Table of density of states near the Fermi level, band gap and surface energy for films that contain sodium

The table contains 12 films that contain sodium. For each crystal it shows the density of states near the Fermi level, band gap and surface energy, calculated with PBEsol in VASP.

| crystal | crystal structure | film | DOS within 0.2 eV of the Fermi level (states/eV per atom) | band gap (eV) | surface energy (J/m²) |
|---|---|---|---|---|---|
| Na2LiTe3(100) | Cmcm | 7.0 Å | 0.326 | 0.000 | 0.31 |
| NaBi3(0001) | P6_3/mmc | 5.6 Å | 0.628 | 0.000 | 0.33 |
| Na2MnN2(11-20) | P-3m1 | 7.4 Å | 0.332 | 0.000 | -0.17 |
| NaSnS2(11-20) | R-3m | 5.8 Å | 0.320 | 0.000 | 0.40 |
| NaBi(110) | P4/mmm | 7.2 Å | 0.897 | 0.000 | 0.46 |
| NaPb(110) | P4/mmm | 7.1 Å | 0.673 | 0.000 | 0.44 |
| Na2CdFeAs2(001) | P-4m2 | 7.2 Å | 0.727 | 0.000 | 0.24 |
| Na3Sn(100) | I4/mmm | 9.6 Å | 0.592 | 0.000 | 0.40 |
| NaLiTi2O4(010) | C2/m | 5.8 Å | 0.372 | 0.000 | 1.46 |
| NaO2(010) | Pnnm | 11.1 Å | 1.159 | 0.000 | 0.36 |
| NaMnSb(100) | P4/nmm | 10.8 Å | 0.672 | 0.000 | 0.64 |
| NaLaZn2Ag2(010) | Cm | 7.0 Å | 0.636 | 0.000 | 0.89 |

NaLiTi2O4(010) has the highest surface energy, 1.46 J/m². Na2MnN2(11-20) has the lowest, -0.17 J/m². Knowing the density of states near the Fermi level of a crystal in this table does not tell us much about its surface energy.